We calculate the distance to the site's neighbours, substitution energy and change in volume per atom of 8 point defects in crystals that contain chlorine with PET-OMat-S+D3(BJ) in UPET, and the following table reports the results.

```json
[
  {"crystal": "CsICl2", "crystal structure": "R-3m", "defect": "S-doped, cell of 32 atoms", "mean distance to neighbours (Å)": 2.3049, "substitution energy (eV)": 1.894, "change in volume (%)": -1.241},
  {"crystal": "Ag3Br2Cl", "crystal structure": "P-3m1", "defect": "Zn-doped, cell of 24 atoms", "mean distance to neighbours (Å)": 2.6160, "substitution energy (eV)": 0.070, "change in volume (%)": -1.181},
  {"crystal": "Ba2Zr6BCl17", "crystal structure": "I4/m", "defect": "S-doped, cell of 26 atoms", "mean distance to neighbours (Å)": 2.4628, "substitution energy (eV)": 1.765, "change in volume (%)": -0.492},
  {"crystal": "HfTiCl8", "crystal structure": "P2", "defect": "Nb-doped, cell of 40 atoms", "mean distance to neighbours (Å)": 2.4241, "substitution energy (eV)": 1.764, "change in volume (%)": -0.083},
  {"crystal": "Na4AgCl5", "crystal structure": "Immm", "defect": "S-doped, cell of 30 atoms", "mean distance to neighbours (Å)": 2.7091, "substitution energy (eV)": 2.434, "change in volume (%)": 0.039},
  {"crystal": "HfCl4", "crystal structure": "P2/c", "defect": "Se-doped, cell of 30 atoms", "mean distance to neighbours (Å)": 2.7011, "substitution energy (eV)": 3.009, "change in volume (%)": 0.647},
  {"crystal": "MgCl2", "crystal structure": "CdI2 type", "defect": "Ga-doped, cell of 27 atoms", "mean distance to neighbours (Å)": 2.5875, "substitution energy (eV)": 3.653, "change in volume (%)": 0.784},
  {"crystal": "BeCl2", "crystal structure": "Ibam", "defect": "Se-doped, cell of 30 atoms", "mean distance to neighbours (Å)": 2.1718, "substitution energy (eV)": 3.038, "change in volume (%)": 0.990}
]
```

The change in volume per atom spans a range from -1.241 % for S-doped CsICl2 to 0.990 % for Se-doped BeCl2. Crystals with a larger change in volume per atom mostly have a higher substitution energy as well. One exception concerns Nb-doped HfTiCl8 and S-doped CsICl2: Nb-doped HfTiCl8 has the larger change in volume per atom, -0.083 % compared with -1.241 %, but its substitution energy, 1.764 eV, is lower than the 1.894 eV of S-doped CsICl2. The defect energies refer to neutral defects, with atoms exchanged against the pure elements.